# Calculated longitudinal speed of sound, Young's modulus and effective hole mass for crystals that contain tantalum

Entries: 6 crystals that contain tantalum. Columns: longitudinal speed of sound, Young's modulus and effective hole mass, as calculated with PBE in Quantum ESPRESSO.

| crystal | structure | longitudinal speed of sound (km/s) | Young's modulus (GPa) | hole mass (mₑ) |
|---|---|---|---|---|
| TaNbN2 | Imm2 | 7.5 | 584 | 0.177 |
| ScTaO4 | I-4m2 | 6.3 | 150 | 1.907 |
| NaLiTa2O4 | P-3m1 | 5.7 | 256 | 0.684 |
| YTaO4 | I4_1/amd | 5.4 | 106 | 4.666 |
| TaFeSb | half-Heusler | 5.1 | 228 | 0.955 |
| Li2TaNbO6 | Amm2 | 4.7 | 57 | 3.274 |

- The effective hole mass tends to fall as the Young's modulus rises, with some exceptions.
- The comparison between YTaO4 and Li2TaNbO6 breaks the pattern. The Young's modulus is 106 GPa for YTaO4 and 57 GPa for Li2TaNbO6, but the effective hole mass of YTaO4, 4.666 mₑ, is larger than the 3.274 mₑ found for Li2TaNbO6.
- Of all entries, YTaO4 has the largest effective hole mass at 4.666 mₑ, while TaNbN2 has the smallest at 0.177 mₑ.